Table of maximum shift of a host atom and defect formation energy for point defects in crystals that contain sulfur

The table lists the maximum shift of a host atom and defect formation energy of 9 point defects in crystals that contain sulfur, calculated with LDA in VASP.

| crystal | crystal structure | defect | max. shift of a host atom (Å) | defect formation energy (eV) |
|---|---|---|---|---|
| MnCr2S4 | spinel | Cr-on-Mn antisite, cell of 28 atoms | 0.03 | 0.1 |
| BiSb3Te4S2 | Cm | Te-on-S antisite (3-fold site), cell of 30 atoms | 0.10 | 0.3 |
| NaLi3S2 | Fd-3m | S interstitial, cell of 25 atoms | 0.31 | 2.3 |
| PdS2 | Pbca | Pd-on-S antisite, cell of 24 atoms | 0.46 | 2.9 |
| PbS | rock salt | Pb vacancy, cell of 31 atoms | 0.07 | 1.1 |
| MnS | rock salt | Mn vacancy, cell of 31 atoms | 0.06 | −1.7 |
| Mg2Zn3CdS6 | P3m1 | Zn vacancy (site 3 of 3), cell of 35 atoms | 0.38 | 4.3 |
| ScBiTeSeS | – | Se vacancy (next to 2 Bi and 1 Sc), sheet, cell of 19 atoms | 0.34 | 1.8 |
| Pb5SeS4 | R-3m | Li interstitial, cell of 31 atoms | 0.27 | −0.3 |

The defect formation energy and the maximum shift of a host atom tend to rise together. Compare the Pb vacancy in PbS with the Li interstitial in Pb5SeS4: the defect formation energy is 1.1 eV and −0.3 eV respectively, so the Pb vacancy in PbS has the higher defect formation energy, yet its maximum shift of a host atom is smaller (0.07 Å against 0.27 Å). Defect energies here are for neutral defects, with atoms exchanged with the pure elements.